This table holds the Young's modulus, density, volume per atom and formation energy for 17 crystals of four elements. None of it is measured: the numbers were computed with PET-OMAD-S, using UPET 0.3.1.

| crystal | structure | Young's modulus (GPa) | density (g/cm³) | volume per atom (Å³) | formation energy (eV/atom) |
|---|---|---|---|---|---|
| ZrHf3CN3 | R3m | 387.77 | 12.1 | 11.7 | -1.7583 |
| NaLiSc2Se4 | P4/mmm | 93.90 | 4.4 | 20.4 | -1.4574 |
| Cs2TeBr3Cl3 | Fmm2 | 14.34 | 4.0 | 33.9 | -1.2991 |
| Zr2Ge2SeS | P4mm | 172.06 | 6.8 | 18.0 | -1.2032 |
| YSc2Ga3N6 | C2/m | 277.04 | 5.8 | 11.2 | -0.9535 |
| Al3GaTe2S4 | Cm | 49.66 | 3.6 | 25.0 | -0.7812 |
| AlGaInN3 | Cc | 219.63 | 5.7 | 12.3 | -0.7002 |
| Al10Sb3As2P5 | Pm | 87.46 | 3.4 | 23.3 | -0.3622 |
| ZrWSi3Ge | Amm2 | 244.06 | 8.0 | 15.0 | -0.3563 |
| TlBiTeSe | R3m | 45.39 | 8.3 | 31.1 | -0.3474 |
| ZnH4SeN2 | P2_1 | 40.22 | 3.4 | 10.9 | -0.3430 |
| TiW2Si3Ge3 | Cm | 299.78 | 9.3 | 14.3 | -0.2993 |
| TiNbAl4Cu2 | P-4m2 | 142.68 | 5.3 | 14.8 | -0.2218 |
| Cu3Au3Sn5Bi | P3m1 | 73.35 | 10.5 | 20.8 | -0.1118 |
| In4Sb2AsP | P-42m | 56.86 | 5.5 | 30.5 | -0.1074 |
| B6SbP2N3 | P31m | 258.43 | 4.2 | 9.6 | 0.0100 |
| Si5Ge5PbC | Cm | 108.72 | 4.9 | 20.5 | 0.1724 |

No crystal in the table has a Young's modulus above that of ZrHf3CN3 (387.77 GPa) or below that of Cs2TeBr3Cl3 (14.34 GPa). On the whole, the volume per atom goes down as the Young's modulus goes up. Expect some exceptions.

Take Zr2Ge2SeS (Young's modulus 172.06 GPa, volume per atom 18.0 Å³) and ZnH4SeN2 (Young's modulus 40.22 GPa, volume per atom 10.9 Å³). The first has the higher Young's modulus, but its volume per atom is larger, which goes against the trend. If we take only the 3 crystals that contain zirconium, the Young's modulus averages 267.96 GPa. Over the remaining crystals it averages 126.25 GPa.